Listed are 16 crystals of space group P6_3/mmc and their Poisson's ratios. The calculations used PET-OMAD-S and were carried out in UPET. Unlike the other columns, the mean atomic mass needs no calculation. The formula fixes it.

| crystal | Poisson's ratio | mean atomic mass (u) |
|---|---|---|
| Pb2Bi | 0.457 | 207.8 |
| Hf4AlN3 | 0.246 | 97.9 |
| OsB2 | 0.264 | 70.6 |
| BaNbS3 | 0.356 | 65.3 |
| BaNa2 | 0.389 | 61.1 |
| LiLaSi | 0.244 | 58.0 |
| KLiTe | 0.193 | 57.9 |
| InSiB | 0.386 | 51.2 |
| LiZn3 | 0.273 | 50.8 |
| Li2CuSb | 0.231 | 49.8 |
| Na3Sb | 0.231 | 47.7 |
| MgScGe | 0.248 | 47.3 |
| SrHCl | 0.190 | 41.4 |
| SrAl2P2 | 0.218 | 40.7 |
| Li9Ge4 | 0.213 | 27.2 |
| LiO | 0.215 | 11.5 |

Where the Poisson's ratio is higher, the mean atomic mass is mostly higher too. Not every crystal fits. InSiB has the higher Poisson's ratio (0.386, against 0.246 for Hf4AlN3) but the lower mean atomic mass (51.2 u, against 97.9 u). The mean Poisson's ratio is 0.228 for the 6 crystals that contain lithium and 0.298 for all others. Among these crystals, Pb2Bi has the highest Poisson's ratio (0.457) and SrHCl the lowest Poisson's ratio (0.190).